# A comparison of minimum direct gaps across crystals of space group P3m1 that contain carbon

Here we consider 11 crystals of space group P3m1 that contain carbon and report their minimum direct gaps, which were calculated at the PBE level with VASP 6.6.1. Structural relaxation had been carried out beforehand with PBEsol, and these structures were used without change. The mean atomic mass simply reflects the formula of each crystal and is not a calculated result.

\begin{tabular}{lrr}
\hline
crystal & mean atomic mass (u) & minimum direct gap (eV) \\
\hline
GeSiC2 & 31.2 & 3.8 \\
Si2SnCO8 & 26.2 & 2.7 \\
Si3SnC4 & 31.4 & 2.6 \\
SiSnC2 & 42.7 & 2.3 \\
Al2CS & 24.5 & 2.3 \\
TiSi5C6 & 21.7 & 1.4 \\
Sc2CS & 33.5 & 1.3 \\
Si5PbC6 & 35.0 & 1.0 \\
HfSiC2 & 57.6 & 0.9 \\
SnC & 65.4 & 0.9 \\
SiPbC2 & 64.8 & 0.7 \\
\hline
\end{tabular}

The minimum direct gap ranges from 0.7 eV for SiPbC2 to 3.8 eV for GeSiC2. On the whole, the minimum direct gap is smaller where the mean atomic mass is higher, although the trend is not strict. Not every pair follows this pattern. Although GeSiC2 has a higher mean atomic mass than TiSi5C6, 31.2 u versus 21.7 u, its minimum direct gap of 3.8 eV is larger than that of TiSi5C6, which is 1.4 eV.